Mean nearest-neighbour distance and density calculated for crystals that contain fluorine

The table gives the mean nearest-neighbour distance and density calculated for 13 crystals that contain fluorine. The calculations were performed with the chgnet package at the CHGNet 0.3.0 level.

| crystal | structure | mean nearest-neighbour distance (Å) | density (g/cm³) |
|---|---|---|---|
| Cs2KInF6 | Fm-3m | 2.410 | 4.2 |
| NiF2 | rutile | 2.016 | 4.6 |
| BaCdSbF | P4/nmm | 2.839 | 6.0 |
| BaMnSbF | P4/nmm | 2.774 | 5.3 |
| FeF2 | rutile | 2.019 | 4.1 |
| LiAsF6 | R-3 | 1.809 | 3.2 |
| CrSnF6 | R-3 | 1.997 | 4.1 |
| Cs2NiAuF6 | Fm-3m | 2.282 | 6.2 |
| LiF | wurtzite | 1.903 | 2.0 |
| LiCr2InF8 | I422 | 2.072 | 4.2 |
| CsRbVF6 | F-43m | 2.178 | 3.5 |
| Na2CoF6 | Fm-3m | 2.013 | 3.2 |
| BaCaF4 | R-3m | 2.445 | 4.1 |

The mean nearest-neighbour distance ranges from 1.809 Å for LiAsF6 to 2.839 Å for BaCdSbF. In most cases, the density is higher where the mean nearest-neighbour distance is larger. An exception is found for BaCaF4 and NiF2. The mean nearest-neighbour distance of BaCaF4 is larger (2.445 Å against 2.016 Å), yet its density is lower (4.1 g/cm³ against 4.6 g/cm³).